Effective hole mass, bulk modulus, entropy at 298 K and volume per atom of crystals that contain barium: calculated values

This table collects effective hole mass, bulk modulus, entropy at 298 K and volume per atom for 6 crystals that contain barium, all obtained from PBEsol calculations in VASP.

```
crystal,hole mass (mₑ),bulk modulus (GPa),entropy at 298 K (J/(K·mol of atoms)),volume per atom (Å³)
Ba5Se4S (Immm),0.479,41.4,44.81,34.432
BaSe3 (P-42_1m),0.725,36.0,43.30,26.943
BaSr3O4 (Pm-3m),0.843,88.5,30.51,17.958
Ba2SrAl3Ge3H3 (R3),1.034,51.3,26.62,20.043
BaSrCu4O4 (I-4m2),1.343,79.8,31.76,15.401
Ba2NCl (R-3m),1.563,46.1,40.62,26.725
```

BaSr3O4 has the highest bulk modulus in the table, 88.5 GPa, and BaSe3 the lowest, 36.0 GPa. Most crystals with a larger volume per atom show a lower bulk modulus. Compare Ba5Se4S and BaSe3. The volume per atom is 34.432 Å³ for Ba5Se4S and 26.943 Å³ for BaSe3, and the bulk modulus is 41.4 GPa for Ba5Se4S and 36.0 GPa for BaSe3. The crystal with the larger volume per atom thus has the higher bulk modulus, against the tendency. The 3 crystals that contain strontium have a mean bulk modulus of 73.2 GPa. The others average 41.2 GPa.